Gap between filled and empty levels and outward shift of the neighbours for a set of point defects in crystals that contain selenium

The following values of gap between filled and empty levels and outward shift of the neighbours were computed for 15 point defects in crystals that contain selenium. All calculations were performed with PBE+D3(BJ) in GPAW.

\begin{tabular}{lrrrr}
\hline
crystal & crystal structure & defect & gap between filled and empty levels (eV) & mean outward shift of neighbours (Å) \\
\hline
W2Se3S & P-3m1 & W vacancy (next to 6 Se), cell of 35 atoms & 0.00 & -0.073 \\
Ga4TeSe3 & P3m1 & Se vacancy (site 1 of 3), cell of 31 atoms & 0.07 & -0.162 \\
W3MoSe2S6 & P3m1 & Mo-on-W antisite (site 1 of 3), cell of 36 atoms & 0.70 & -0.001 \\
Mo2SeS3 & P-3m1 & Mo vacancy (next to 3 S and 3 Se), cell of 35 atoms & 0.00 & -0.011 \\
ZrHfSe4 & P-3m1 & Hf-on-Zr antisite, cell of 24 atoms & 0.12 & -0.012 \\
Ga3InSeS3 & P3m1 & In-on-Ga antisite (site 1 of 3), cell of 32 atoms & 1.09 & 0.125 \\
Ga2In2TeSe3 & P3m1 & Se-on-Te antisite, cell of 32 atoms & 0.14 & -0.036 \\
ZrSnSe2S2 & Pm & Zr vacancy, cell of 23 atoms & 0.20 & 0.022 \\
WSeS & P-3m1 & Se-on-S antisite, cell of 24 atoms & 0.72 & 0.025 \\
Ga7InSe8 & P3m1 & Ga vacancy (site 4 of 7), cell of 47 atoms & 0.00 & -0.618 \\
Al2SeS & R3m & Al vacancy (next to 1 Al and 3 Se), cell of 27 atoms & 0.00 & -0.695 \\
WMoSe4 & P-6m2 & Mo-on-W antisite, +0.75\% biaxial strain in the (0001) plane, cell of 24 atoms & 0.75 & -0.003 \\
Bi4Se3 & R-3m & Bi vacancy (next to 3 Bi and 3 Se), cell of 27 atoms & 0.00 & -0.161 \\
MoSeS & P-6m2 & Se vacancy, cell of 23 atoms & 0.32 & -0.049 \\
GaInSeS & P3m1 & Se-on-S antisite (site 4 of 4), cell of 48 atoms & 0.56 & 0.064 \\
\hline
\end{tabular}

The largest outward shift of the neighbours in the table is found for the In-on-Ga antisite in Ga3InSeS3, at 0.125 Å, and the smallest outward shift of the neighbours for the Al vacancy in Al2SeS, at −0.695 Å. Crystals with a larger gap between filled and empty levels are generally found to have a larger outward shift of the neighbours as well, although the trend is not followed in every case. The trend does not hold for the Se vacancy in Ga4TeSe3 and the Mo vacancy in Mo2SeS3: although the Se vacancy in Ga4TeSe3 has the larger gap between filled and empty levels of the two (0.07 eV against 0.00 eV), its outward shift of the neighbours of −0.162 Å is smaller than the −0.011 Å of the Mo vacancy in Mo2SeS3. A further exception is given by the Mo-on-W antisite in WMoSe4 and the Se-on-S antisite in GaInSeS: the Mo-on-W antisite in WMoSe4 has the larger gap between filled and empty levels (0.75 eV against 0.56 eV), yet its outward shift of the neighbours of −0.003 Å is smaller than the 0.064 Å found for the Se-on-S antisite in GaInSeS.